**Table of ionisation energy and mean nearest-neighbour distance for films that contain cadmium**

The table lists 12 films that contain cadmium. For each, it gives the ionisation energy and mean nearest-neighbour distance. All values were calculated with PBEsol in Quantum ESPRESSO.

| crystal | crystal structure | film | ionisation energy (eV) | mean nearest-neighbour distance (Å) |
|---|---|---|---|---|
| CdCN2(110) | I-42d | 13.8 Å | 6.0 | 1.4543 |
| Cd2SnO4(010) | Pbam | 14.9 Å | 5.9 | 2.1124 |
| ZnCd2SeS2(100) | Imm2 | 4.1 Å | 5.9 | 2.3403 |
| MgCdSe2(11-20) | R3m | 8.5 Å | 6.0 | 2.5464 |
| Cd2PI(11-20) | R3m | 8.7 Å | 5.3 | 2.5580 |
| MgCd4Se5(100) | I-4m2 | 6.4 Å | 5.6 | 2.5776 |
| CdHgTeS(11-20) | – | 9 Å, S at the surface | 5.4 | 2.5928 |
| CdS(11-20) | NiAs type | 11.5 Å | 6.2 | 2.6091 |
| MgCd2AsP(11-20) | P3m1 | 6.3 Å | 5.0 | 2.6129 |
| CdHg4Te5(100) | I-4m2 | 4.6 Å | 5.1 | 2.7514 |
| CdTe(10-10) | wurtzite | 7.9 Å | 5.3 | 2.7534 |
| BaCd2Sb2(10-11) | – | 7 Å, Ba at the surface | 3.8 | 2.9199 |

The top value of the mean nearest-neighbour distance belongs to BaCd2Sb2(10-11): 2.9199 Å. The bottom value belongs to CdCN2(110): 1.4543 Å. There is an inverse trend here. Where the mean nearest-neighbour distance is larger, the ionisation energy is mostly lower.

CdS(11-20) and Cd2SnO4(010) break this trend. CdS(11-20) has the larger mean nearest-neighbour distance of the two, 2.6091 Å against 2.1124 Å. Yet its ionisation energy is higher: 6.2 eV against 5.9 eV. CdTe(10-10) and MgCd2AsP(11-20) likewise go against the tendency. The mean nearest-neighbour distance of CdTe(10-10) is 2.7534 Å, and that of MgCd2AsP(11-20) is 2.6129 Å. The larger mean nearest-neighbour distance belongs to CdTe(10-10). Even so, CdTe(10-10) has the higher ionisation energy. Its value is 5.3 eV, compared with 5.0 eV for MgCd2AsP(11-20).